For this exercise, the minimum direct gaps of 7 crystals that contain silicon were calculated with PBEsol, using SIESTA, and collected in the table below. Before these calculations, the crystal structures had been relaxed with PBE. The mean atomic mass in the table was not a result of the calculations but followed directly from the formula.

```
crystal    structure  mean atomic mass (u)  minimum direct gap (eV)
SiGe              Cm                  50.4                      0.9
Si2Ge           P3m1                  42.9                      1.1
Si9Ge            R3m                  32.5                      1.3
Ga2SiGeO7         Cm                  32.0                      2.3
Si5SnC6         P3m1                  27.6                      2.5
LaTaSi2O8      I-4m2                  42.0                      3.0
Si2GeN4           Pm                  26.4                      3.6
```

- As a rule, though not without exceptions, the crystals with the larger minimum direct gap were those with the lower mean atomic mass.
- One exception was LaTaSi2O8. Its minimum direct gap of 3.0 eV was larger than the 2.3 eV of Ga2SiGeO7, but its mean atomic mass of 42.0 u was higher than the 32.0 u of Ga2SiGeO7.
- Of all entries, Si2GeN4 had the largest minimum direct gap (3.6 eV) and SiGe the smallest minimum direct gap (0.9 eV).